Calculated mean nearest-neighbour distance and ionisation energy of films with (111) faces

Below are 11 films with (111) faces. For each one, Quantum ESPRESSO 7.5 calculations at the PBEsol level give the mean nearest-neighbour distance and ionisation energy shown.

| crystal | crystal structure | film | mean nearest-neighbour distance (Å) | ionisation energy (eV) |
|---|---|---|---|---|
| KNa3O2(111) | – | 13 Å, K at the surface | 2.4155 | 1.646 |
| Rb2Se(111) | antifluorite | 4.6 Å | 3.4449 | 3.053 |
| Li8Cu2O5(111) | – | 13 Å, Cu at the surface | 1.9869 | 3.948 |
| Cu2O(111) | Pn-3m | 9.7 Å | 1.8286 | 4.860 |
| CaClF(111) | – | 8 Å, F at the surface | 2.7699 | 6.274 |
| Rb2SnBr6(111) | Fm-3m | 12.3 Å | 2.8391 | 6.318 |
| PbF2(111) | fluorite | 6.8 Å | 2.4115 | 6.510 |
| Cs2SnCl6(111) | Fm-3m | 17.9 Å | 2.7084 | 6.831 |
| CaCl2(111) | – | 8 Å, Cl at the surface | 2.8538 | 7.336 |
| SrF2(111) | fluorite | 9.9 Å | 2.4728 | 7.741 |
| CdF2(111) | fluorite | 9.3 Å | 2.3353 | 8.257 |

Knowing the ionisation energy of a crystal here tells you little about its mean nearest-neighbour distance.